Table of Young's modulus, formation energy, bulk modulus and minimum optical phonon frequency for crystals of space group Pm

This section collects Young's modulus, formation energy, bulk modulus and minimum optical phonon frequency for 8 crystals of space group Pm. All values are my own PET-OMat-S results from UPET 0.3.1.

| crystal | Young's modulus (GPa) | formation energy (eV/atom) | bulk modulus (GPa) | min. optical phonon at Γ (cm⁻¹) |
|---|---|---|---|---|
| Si5Ge4Pb3C4 | 76 | 0.47 | 68 | 22.63 |
| Al4In4P3N5 | 135 | -0.39 | 105 | 56.78 |
| PtRuSiGe | 201 | -0.50 | 176 | 74.33 |
| Mn4RhIr3Si4 | 180 | -0.56 | 152 | 89.31 |
| Al4B4P3N5 | 244 | -0.51 | 160 | 89.49 |
| ZnAl2FeNi2 | 174 | -0.40 | 155 | 100.23 |
| V3Ni4Si | 139 | -0.23 | 191 | 102.79 |
| Co2PtRuSi4 | 240 | -0.58 | 188 | 111.72 |

On the whole, the formation energy falls as the Young's modulus rises, though not for every pair. PtRuSiGe and Mn4RhIr3Si4 go against this: PtRuSiGe has the higher Young's modulus of the two (201 GPa against 180 GPa), yet its formation energy is higher (-0.50 eV/atom against -0.56 eV/atom). The formation energy ranges from -0.58 eV/atom for Co2PtRuSi4 to 0.47 eV/atom for Si5Ge4Pb3C4.